I calculated the maximum shift of a host atom and defect formation energy of 14 point defects in crystals that contain platinum with r2SCAN, running the unnamed code, and set out the values in the table below.

\begin{tabular}{lrrrr}
\hline
crystal & crystal structure & defect & max. shift of a host atom (Å) & defect formation energy (eV) \\
\hline
ZnCuAgPt & Pmm2 & Ag-on-Zn antisite, cell of 32 atoms & 0.2 & 0.5 \\
Ga7Pt3 & Im-3m & Pt interstitial, cell of 41 atoms & 0.2 & 0.8 \\
TiPtGe & half-Heusler & Ti interstitial, cell of 49 atoms & 0.1 & 1.3 \\
PtSi & Pnma & Pt vacancy, −2\% biaxial strain in the (001) plane, cell of 31 atoms & 0.2 & 1.3 \\
Ta8Pt & I4/mmm & Pt-on-Ta antisite (8-fold site), cell of 27 atoms & 0.1 & 1.3 \\
Zn3Al2Pt3 & Pm & Pt vacancy (site 2 of 3), cell of 31 atoms & 0.2 & 1.7 \\
CuPtAsS2 & Cmc2\_1 & S vacancy (next to 1 As, 2 Cu and 1 Pt), cell of 29 atoms & 0.4 & 2.1 \\
PtSb2 & Pa-3 & Pt vacancy, cell of 23 atoms & 0.1 & 2.1 \\
Pd5PtSi3 & Amm2 & Pd-on-Si antisite (next to 8 Pd and 1 Pt), cell of 36 atoms & 0.3 & 2.5 \\
BaPtP & P2\_13 & P vacancy, cell of 23 atoms & 0.4 & 2.8 \\
YPt2Si2 & P4/nmm & Pt vacancy (5-fold site), cell of 29 atoms & 0.3 & 3.4 \\
SrPt3P & P4/nmm & Sr vacancy, cell of 29 atoms & 0.3 & 3.9 \\
PtTe2 & CdI2 type & Te interstitial, cell of 28 atoms & 2.2 & 4.2 \\
Zr2PtIr3Si4 & P-4m2 & Zr interstitial, cell of 31 atoms & 1.0 & 4.6 \\
\hline
\end{tabular}

By and large, maximum shift of a host atom and defect formation energy move in the same direction in this table. Consider the Ag-on-Zn antisite in ZnCuAgPt and the Pt vacancy in PtSb2. The maximum shift of a host atom is 0.2 Å for the Ag-on-Zn antisite in ZnCuAgPt and 0.1 Å for the Pt vacancy in PtSb2, so the Ag-on-Zn antisite in ZnCuAgPt has the larger maximum shift of a host atom. Its defect formation energy, however, is lower: 0.5 eV, as against 2.1 eV. The defect formation energy ranges from 0.5 eV for the Ag-on-Zn antisite in ZnCuAgPt to 4.6 eV for the Zr interstitial in Zr2PtIr3Si4.